Using LDA as implemented in SIESTA, the volume per atom, band gap and lattice parameter c were computed for 10 crystals of space group I4_1md that contain oxygen. The table summarizes these values.

| crystal | volume per atom (Å³) | band gap (eV) | c (Å) |
|---|---|---|---|
| SiGeO4 | 8.5 | 2.91 | 5.5940 |
| VSiO4 | 8.6 | 0.00 | 5.6639 |
| TiSiO4 | 8.9 | 1.43 | 5.6906 |
| SnSiO4 | 9.9 | 2.23 | 5.9371 |
| AlIrO4 | 9.5 | 0.00 | 5.9371 |
| HfSiO4 | 9.9 | 3.13 | 5.9464 |
| HfVO4 | 10.7 | 0.00 | 6.0240 |
| HfTiO4 | 11.1 | 2.35 | 6.1154 |
| GaIrO4 | 10.1 | 0.00 | 6.1402 |
| IrRuO4 | 10.2 | 0.00 | 6.2287 |

In this set, HfTiO4 stands at the top in volume per atom, with 11.1 Å³, and SiGeO4 at the bottom, with 8.5 Å³. As a rule, though not without exceptions, the crystals whose lattice parameter c is larger are also those whose volume per atom is larger. The comparison of GaIrO4 with HfVO4 runs against this pattern. Although GaIrO4 has a larger lattice parameter c (6.1402 Å versus 6.0240 Å), its volume per atom of 10.1 Å³ is smaller than that of HfVO4 (10.7 Å³). The mean volume per atom is 10.6 Å³ among the 3 crystals that contain hafnium and 9.4 Å³ among those that do not. LDA usually gives volumes slightly smaller than measured ones, and so densities that are slightly too high.